**Crystals of space group P6_3/m that contain oxygen and their mean nearest-neighbour distance, density and minimum direct gap**

The table below lists the mean nearest-neighbour distance, density and minimum direct gap of 6 crystals of space group P6_3/m that contain oxygen, as calculated with PBEsol in Quantum ESPRESSO 7.5.

```
crystal,mean nearest-neighbour distance (Å),density (g/cm³),minimum direct gap (eV)
SiP2O7,1.55,2.861,6.061
SiAs2O7,1.72,3.683,3.065
InH3O3,1.17,4.318,2.768
BaZnCO3F2,1.75,5.043,5.033
Ba4Nb2O9,2.15,5.571,3.684
Ba4Ta2O9,2.15,6.669,4.113
```

As a rule, those crystals whose density is higher also have a mean nearest-neighbour distance that is larger. Not every pair follows the trend. InH3O3, whose density is higher than that of SiP2O7 (4.318 g/cm³ versus 2.861 g/cm³), has a mean nearest-neighbour distance of 1.17 Å, which is smaller than the 1.55 Å found for SiP2O7. Averaged over the 3 crystals that contain barium, the density is 5.761 g/cm³. For the remaining crystals the average is 3.621 g/cm³.